### Calculated formation energy and minimum direct gap of crystals that contain selenium

This table holds formation energy and minimum direct gap of 9 crystals that contain selenium, all worked out by calculation in the unnamed plane-wave code with r2SCAN.

| crystal | structure | formation energy (eV/atom) | minimum direct gap (eV) |
|---|---|---|---|
| HgPbSe2 | P-4m2 | -0.308 | 0.992 |
| Al3AuAs2Se2 | P-4m2 | -0.581 | 1.037 |
| ScPbSe2I | I-4m2 | -1.139 | 1.470 |
| Al2TeSeS | Cc | -0.966 | 3.183 |
| MgSn2Pb2Se5 | Imm2 | -0.691 | 0.511 |
| NaLiAl2Se4 | C222_1 | -1.206 | 3.223 |
| BeCd2Se3 | P3m1 | -0.711 | 1.402 |
| InTlTeSe | Ima2 | -0.572 | 0.969 |
| Zn3Cd2Te3Se2 | R3m | -0.618 | 0.655 |

- As a rule, though with exceptions, a crystal with a higher formation energy here has a smaller minimum direct gap.
- Not every pair follows the tendency. HgPbSe2 has a higher formation energy than MgSn2Pb2Se5 (-0.308 eV/atom and -0.691 eV/atom), but its minimum direct gap is larger (0.992 eV and 0.511 eV).
- The formation energy ranges from -1.206 eV/atom for NaLiAl2Se4 to -0.308 eV/atom for HgPbSe2.